Calculated distance to the site's neighbours and change in volume per atom for point defects in crystals that contain nitrogen

We start from 10 point defects in crystals that contain nitrogen. For each of them the table gives the distance to the site's neighbours and change in volume per atom, calculated at the PBEsol level with VASP 6.6.1.

```
crystal    crystal structure                                             defect  mean distance to neighbours (Å)  change in volume (%)
Si3Ge3N8                  Pm                                            6.25% C                           1.8390                  1.39
Zr2TaNbN4               Pmm2                                           12.5% Sc                           2.2610                 -0.40
AlN              zinc blende                                           6.25% Ge                           1.8851                  0.22
WN                   WC type  12.5% O, +0.8% biaxial strain in the (0001) plane                           2.3125                  2.12
GaInN2                    Cm                                           11.1% Cd                           2.2169                  1.80
AgNO3                    R3c                                           12.5% Cd                           2.3142                 -0.35
AlGaPN                  P3m1                         Ge-doped, cell of 36 atoms                           2.1040                  0.89
Sc5Al2N7                C2/m                                            14.3% C                           2.2221                  1.57
AlGa2N3                I-4m2                          S-doped, cell of 30 atoms                           2.2755                  4.21
MoN                   P6_3mc                                            12.5% B                           2.1793                  1.25
```

The change in volume per atom ranges from -0.40 % for Zr2TaNbN4 with 12.5% Sc to 4.21 % for S-doped AlGa2N3. For these crystals, the change in volume per atom and the distance to the site's neighbours appear to vary independently of each other.